# Overview of minimum optical phonon frequency and mean nearest-neighbour distance in crystals that contain tellurium

This table collects 10 crystals that contain tellurium. Their minimum optical phonon frequency and mean nearest-neighbour distance were calculated with Quantum ESPRESSO 7.5 at the PBEsol level. Keep in mind that the mean atomic mass comes from the chemical formula, not from the calculations.

| crystal | structure | mean atomic mass (u) | min. optical phonon at Γ (cm⁻¹) | mean nearest-neighbour distance (Å) |
|---|---|---|---|---|
| BaTeO4 | F-43m | 54.82 | -200 | 2.07 |
| HgTe | P6_422 | 164.09 | -31 | 2.85 |
| Cd3HgTeSe3 | P3m1 | 112.79 | 20 | 2.66 |
| MgHgTe2 | R3m | 120.02 | 26 | 2.80 |
| PtPbTeSe | R3m | 152.21 | 31 | 2.76 |
| CaZnTeSe | R3m | 78.01 | 33 | 2.59 |
| Zn5TeS4 | I-4m2 | 58.27 | 48 | 2.36 |
| ScBiTeO2 | I4mm | 82.71 | 57 | 2.39 |
| VCu3Te4 | P-43m | 94.00 | 59 | 2.54 |
| AlAuTe2 | P-3m1 | 119.79 | 72 | 2.87 |

For these crystals, mean atomic mass and minimum optical phonon frequency vary largely independently of each other. The highest minimum optical phonon frequency in this set belongs to AlAuTe2 (72 cm⁻¹). The lowest belongs to BaTeO4 (-200 cm⁻¹).

A quick reminder about the table: imaginary phonon frequencies are listed as negative numbers, and any of them means the structure is not stable in this form.